# Table of band gaps: crystals of space group P-4m2 that contain oxygen

The table below lists the band gaps of 11 crystals of space group P-4m2 that contain oxygen, calculated at the PBEsol level with VASP. The crystal structures were relaxed beforehand with PBE. Unlike the other columns, the mean atomic mass is fixed by the formula and not calculated.

| crystal | band gap (eV) | mean atomic mass (u) |
|---|---|---|
| ZrHfO4 | 4.2 | 55.62 |
| TaAlO4 | 2.9 | 45.32 |
| Zr3TiO8 | 2.3 | 37.46 |
| ZrTi3O8 | 2.0 | 30.23 |
| ScNbO4 | 1.9 | 33.64 |
| HfSnO4 | 1.7 | 60.20 |
| Zr3SiO8 | 1.6 | 35.81 |
| HfSn3O8 | 1.1 | 55.22 |
| TiNbO4 | 0.0 | 34.13 |
| Hf3NbO8 | 0.0 | 63.03 |
| Ti3VO8 | 0.0 | 26.88 |

The band gap shows no clear dependence on the mean atomic mass in these results.